Mean nearest-neighbour distance and maximum zone-centre phonon frequency without LO shift in a set of crystals of space group Imm2

What follows is a table of mean nearest-neighbour distance and maximum zone-centre phonon frequency without LO shift for 12 crystals of space group Imm2, computed with PET-MAD-S 1.6+D3(BJ) in UPET.

\begin{tabular}{lrr}
\hline
crystal & mean nearest-neighbour distance (Å) & max. phonon at Γ, no LO shift (cm⁻¹) \\
\hline
GaB3N4 & 1.5017 & 1594.6 \\
AgNO2 & 1.5031 & 1291.8 \\
AlB7As8 & 1.9669 & 1006.3 \\
Si2PbC3 & 1.9349 & 863.6 \\
YSc2Al2N5 & 2.1240 & 757.1 \\
Al5As3P2 & 2.3916 & 445.4 \\
Al2Ga3Sb3As2 & 2.5171 & 358.3 \\
MgHg4Se4S & 2.6040 & 343.2 \\
W2TeSe3 & 2.5590 & 307.6 \\
Mg4HgTe5 & 2.7811 & 282.6 \\
GaIn4As5 & 2.5551 & 244.6 \\
CdHg4TeSe4 & 2.6819 & 175.9 \\
\hline
\end{tabular}

For CdHg4TeSe4 the maximum zone-centre phonon frequency without LO shift is 175.9 cm⁻¹, the lowest in the set, whereas GaB3N4 reaches 1594.6 cm⁻¹, the highest. There is a tendency for maximum zone-centre phonon frequency without LO shift and mean nearest-neighbour distance to move in opposite directions: where the maximum zone-centre phonon frequency without LO shift is higher, the mean nearest-neighbour distance is usually smaller. Against the tendency, MgHg4Se4S and GaIn4As5 stand the other way round in mean nearest-neighbour distance: MgHg4Se4S has the higher maximum zone-centre phonon frequency without LO shift (343.2 cm⁻¹ vs. 244.6 cm⁻¹), but a mean nearest-neighbour distance of 2.6040 Å, which is larger than 2.5551 Å. Mean maximum zone-centre phonon frequency without LO shift: 1214.5 cm⁻¹ for the 3 crystals that contain nitrogen, 447.5 cm⁻¹ for all the others.